**Calculated density and lattice parameter a of crystals of space group P3m1 that contain nitrogen**

We calculated the density and lattice parameter a of 16 crystals of space group P3m1 that contain nitrogen using r2SCAN+rVV10 as implemented in the unnamed code, and the results are collected in the following table.

| crystal | density (g/cm³) | a (Å) |
|---|---|---|
| NbCrW2N4 | 12.1 | 2.83 |
| AlGaBN3 | 4.5 | 2.96 |
| Ga3B5P2N6 | 3.2 | 3.00 |
| Ga3Sb2As3N4 | 5.9 | 3.15 |
| Ga3AlN4 | 5.5 | 3.16 |
| AlGa5N6 | 5.7 | 3.16 |
| Zr2VCN2 | 6.8 | 3.19 |
| In2Sb3As4N3 | 6.2 | 3.20 |
| MgHfN2 | 7.8 | 3.24 |
| AlGa3In2N6 | 6.1 | 3.28 |
| In3BN4 | 6.5 | 3.34 |
| AlIn2N3 | 6.0 | 3.37 |
| Sc4InBN6 | 4.1 | 3.45 |
| Al2PN | 2.8 | 3.46 |
| ScIn3N4 | 6.1 | 3.54 |
| AlGaSbN | 5.1 | 3.67 |

Comparing the density with the lattice parameter a, we find no clear trend in this table. The lattice parameter a ranges from 2.83 Å for NbCrW2N4 to 3.67 Å for AlGaSbN.